## Young's modulus, longitudinal speed of sound and effective electron mass for a set of crystals that contain oxygen

Listed here are 10 crystals that contain oxygen with their Young's modulus, longitudinal speed of sound and effective electron mass, each obtained from a PBE calculation in CP2K.

\begin{tabular}{lrrrr}
\hline
crystal & structure & Young's modulus (GPa) & longitudinal speed of sound (km/s) & electron mass (mₑ) \\
\hline
GaIn2BiO6 & R3 & 133.52 & 5.1 & 0.584 \\
BaSrHf2O6 & Fm-3m & 255.12 & 6.2 & 0.468 \\
ScAlO3 & R3m & 245.37 & 9.2 & 1.649 \\
PbSbAsO6 & P312 & 117.32 & 5.0 & 0.347 \\
YAlO3 & R3m & 200.22 & 7.8 & 0.409 \\
PbBiSbO6 & P312 & 92.68 & 4.2 & 0.414 \\
WPbO4 & I4\_1/amd & 46.35 & 3.4 & 0.885 \\
HfSi2SnO8 & I-4m2 & 235.85 & 7.2 & 0.414 \\
Si2N2O & Imm2 & 211.50 & 9.3 & 0.543 \\
SiO2 & P3\_221 & 95.52 & 6.1 & 0.508 \\
\hline
\end{tabular}

Crystals with a higher Young's modulus mostly have a higher longitudinal speed of sound as well, though not in every case. For BaSrHf2O6 and Si2N2O, things go the other way: BaSrHf2O6 leads in Young's modulus with 255.12 GPa against 211.50 GPa, but its longitudinal speed of sound is lower, at 6.2 km/s compared with 9.3 km/s. For the rest of the table the mean Young's modulus is 196.73 GPa, whereas the 3 crystals that contain lead average 85.45 GPa. Among these crystals, BaSrHf2O6 has the highest Young's modulus (255.12 GPa) and WPbO4 the lowest (46.35 GPa).